For 15 films that contain barium, the surface energy, band gap and density of states near the Fermi level were calculated with PBEsol, using VASP 6.6.1, and are collected in the following table.

```
crystal             crystal structure    film  surface energy (J/m²)  band gap (eV)  DOS within 0.2 eV of the Fermi level (states/eV per atom)
BaMg2Pb2(100)                  P4/nmm   7.4 Å                  0.659           0.00                                                      0.601
BaSi(100)                        Cmcm   5.0 Å                  0.747           0.00                                                      1.081
BaPb3(0001)                      R-3m  22.6 Å                  0.449           0.00                                                      0.512
Ba2Bi3(010)                      Immm  11.7 Å                  0.494           0.00                                                      0.492
BaSrSi4(100)                    I-4m2   6.7 Å                  0.879           0.00                                                      0.449
BaNiS2(100)                    P4/nmm  10.8 Å                  0.723           0.00                                                      0.547
BaPtSi(001)                     P2_13   6.6 Å                  1.083           0.00                                                      0.454
BaIr2P2(101)                   I4/mmm   3.8 Å                  1.290           0.00                                                      1.041
Ba2Ag2CS(11-20)                 P-6m2   8.5 Å                  0.611           0.00                                                      0.564
Ba2AuPtAs2(11-20)               P-6m2   4.4 Å                  0.703           0.00                                                      0.382
Ba2CoAg2Se2O2(100)             I4/mmm   4.0 Å                  0.738           0.00                                                      0.362
Ba3Al2Si2(100)                   Immm   8.5 Å                  0.832           0.00                                                      0.852
BaAl2In2(010)                    Imm2   7.1 Å                  0.734           0.00                                                      0.650
Ba2BiSb2(001)                    Immm  15.0 Å                  0.710           0.00                                                      0.498
BaCuO2(001)                      Cmcm   6.0 Å                  0.813           0.00                                                      0.897
```

Within this table, the density of states near the Fermi level gives no clear indication of the surface energy. The surface energy is highest for BaIr2P2(101) (1.290 J/m²) and lowest for BaPb3(0001) (0.449 J/m²).